Results for point defects in crystals that contain tellurium: density of states near the Fermi level and defect formation energy

This memo covers 7 point defects in crystals that contain tellurium. For each one the table gives density of states near the Fermi level and defect formation energy, as calculated with PBEsol in Quantum ESPRESSO 7.5.

```
crystal	crystal structure	defect	DOS within 0.4 eV of the Fermi level (states/eV per atom)	defect formation energy (eV)
PtTeSe	P3m1	Pt-on-Se antisite, cell of 27 atoms	0.30	0.8
Sn4Te3SeS4	R3m	S vacancy (site 1 of 2), cell of 23 atoms	0.34	1.4
AlCuTe2	P-3m1	Cu vacancy, cell of 35 atoms	0.34	-0.4
TlCu2Te2	I4/mmm	Cu-on-Tl antisite, cell of 25 atoms	0.37	1.5
PdTeSe	P3m1	Pd interstitial, cell of 28 atoms	0.47	0.5
Mn2ZnTe3	P-3m1	Zn-on-Te antisite (next to 6 Mn), cell of 24 atoms	0.54	1.6
Nb5Te4	I4/m	Nb interstitial, cell of 28 atoms	0.66	4.1
```

The Nb interstitial in Nb5Te4 comes out on top for defect formation energy with 4.1 eV, while the Cu vacancy in AlCuTe2 sits at the bottom with -0.4 eV. In most cases a higher defect formation energy goes along with a higher density of states near the Fermi level. Compare the S vacancy in Sn4Te3SeS4 with the Pd interstitial in PdTeSe: the S vacancy in Sn4Te3SeS4 has the higher defect formation energy, 1.4 eV against 0.5 eV, and still its density of states near the Fermi level is lower, 0.34 states/eV per atom against 0.47 states/eV per atom.

For the record, the defects carry no charge, and the energies assume atoms are exchanged with the pure elements.